**Formation energy, Poisson's ratio, transverse speed of sound and maximum zone-centre phonon frequency without LO shift of crystals of space group Cmme**

The table lists formation energy, Poisson's ratio, transverse speed of sound and maximum zone-centre phonon frequency without LO shift for 9 crystals of space group Cmme. All values were calculated with MACE-MPA-0 in MACE.

| crystal | formation energy (eV/atom) | Poisson's ratio | transverse speed of sound (km/s) | max. phonon at Γ, no LO shift (cm⁻¹) |
|---|---|---|---|---|
| NaAuO | −0.82 | 0.425 | 0.890 | 558.8 |
| PtRhPb4 | −0.11 | 0.370 | 1.244 | 112.9 |
| Cd3AsP | 0.09 | 0.356 | 1.659 | 244.3 |
| Zn3AsP | 0.01 | 0.393 | 1.786 | 292.3 |
| NbMo | −0.06 | 0.375 | 2.722 | 237.9 |
| Al2CuRu | −0.52 | 0.335 | 2.993 | 462.0 |
| WMo | −0.01 | 0.324 | 3.045 | 232.8 |
| Mg3AsP | −0.48 | 0.281 | 3.236 | 325.6 |
| RuMoSi4 | −0.42 | 0.282 | 4.036 | 352.8 |

As a rule, the entries with a higher maximum zone-centre phonon frequency without LO shift are those with a lower formation energy. Compare Cd3AsP with PtRhPb4. Cd3AsP has the higher maximum zone-centre phonon frequency without LO shift, 244.3 cm⁻¹ against 112.9 cm⁻¹, and still its formation energy of 0.09 eV/atom is higher than the −0.11 eV/atom of PtRhPb4. The highest maximum zone-centre phonon frequency without LO shift in the table belongs to NaAuO, at 558.8 cm⁻¹, and the lowest to PtRhPb4, at 112.9 cm⁻¹.